## Calculated change in volume per atom, maximum atomic spin moment and maximum gap near the Fermi level of point defects in crystals that contain cadmium

In the table, 6 point defects in crystals that contain cadmium are given with their change in volume per atom, maximum atomic spin moment and maximum gap near the Fermi level, which were obtained from r2SCAN calculations in VASP.

\begin{tabular}{lrrrrr}
\hline
crystal & crystal structure & defect & change in volume (\%) & max. spin moment of an atom (μB) & max. gap near the Fermi level (eV) \\
\hline
CsCdBr3 & P6\_3/mmc & Sb-doped, cell of 30 atoms & 2.494 & 0.36 & 2.832 \\
Al4CdO7 & C2/c & 6.25\% Hg & 2.190 & 0.18 & 2.707 \\
CdS & zinc blende & Fe-doped, cell of 32 atoms & -1.620 & 3.45 & 1.332 \\
Cr2CdS4 & spinel & 12.5\% P & -0.031 & 3.06 & 0.594 \\
CdTe & zinc blende & Fe-doped, cell of 32 atoms & -1.371 & 3.40 & 0.554 \\
Zn2CdO3 & R3 & 4.17\% N & -0.167 & 0.33 & 0.466 \\
\hline
\end{tabular}

The maximum atomic spin moment of Fe-doped CdS, 3.45 μB, is the largest value in the table. At the other end, 0.18 μB is obtained for Al4CdO7 with 6.25% Hg. A tendency can be seen for the maximum atomic spin moment to be smaller in crystals whose change in volume per atom is larger. Sb-doped CsCdBr3 and Al4CdO7 with 6.25% Hg go against this. Although the change in volume per atom of Sb-doped CsCdBr3 (2.494 %) is larger than that of Al4CdO7 with 6.25% Hg (2.190 %), a larger maximum atomic spin moment is obtained for Sb-doped CsCdBr3: 0.36 μB against 0.18 μB.